## Results for point defects in crystals that contain nitrogen: change in volume per atom, substitution energy and distance to the site's neighbours

We calculate the change in volume per atom, substitution energy and distance to the site's neighbours of 12 point defects in crystals that contain nitrogen with r2SCAN, using VASP 6.6.1, and collect the values in the table below.

| crystal | crystal structure | defect | change in volume (%) | substitution energy (eV) | mean distance to neighbours (Å) |
|---|---|---|---|---|---|
| NbN | NiAs type | Se-doped, cell of 36 atoms | 3.804 | 5.763 | 2.41 |
| YSc2N3 | P2/m | C-doped, cell of 24 atoms | 0.921 | 4.011 | 2.34 |
| ScAlN2 | Cm | Ge-doped, cell of 36 atoms | -0.410 | 3.888 | 1.85 |
| AlIn5N6 | P3m1 | Si-doped, cell of 36 atoms | 3.511 | 3.615 | 2.47 |
| ScGaN2 | P3m1 | Sn-doped, cell of 36 atoms | 2.189 | 2.264 | 2.15 |
| ZrHfCN | P3m1 | Mo-doped, cell of 36 atoms | -0.988 | 2.255 | 2.26 |
| AlN | wurtzite | Ga-doped, cell of 48 atoms | 0.422 | 2.062 | 1.95 |
| SiGe3Sn2N8 | Pm | Sb-doped, cell of 28 atoms | -0.917 | 2.003 | 2.06 |
| InN | wurtzite | Co-doped, cell of 36 atoms | -1.703 | 1.862 | 1.97 |
| In3P2N | P3m1 | Si-doped, cell of 24 atoms | 4.232 | 0.412 | 2.58 |
| WN | WC type | C-doped, cell of 36 atoms | 0.081 | -0.568 | 2.18 |
| Zr2HfTiN2 | Amm2 | O-doped, cell of 24 atoms | -0.028 | -1.540 | 2.22 |

Si-doped In3P2N has the largest change in volume per atom in the table, 4.232 %, and Co-doped InN has the smallest, -1.703 %. The table shows a general tendency for the change in volume per atom to increase along with the distance to the site's neighbours, although not in every case. The tendency does not hold for Mo-doped ZrHfCN and Ga-doped AlN. With 2.26 Å against 1.95 Å, Mo-doped ZrHfCN has the larger distance to the site's neighbours, yet its change in volume per atom is smaller: -0.988 % against 0.422 %. All defects here carry no charge. Their energies assume exchange of atoms with the pure elements.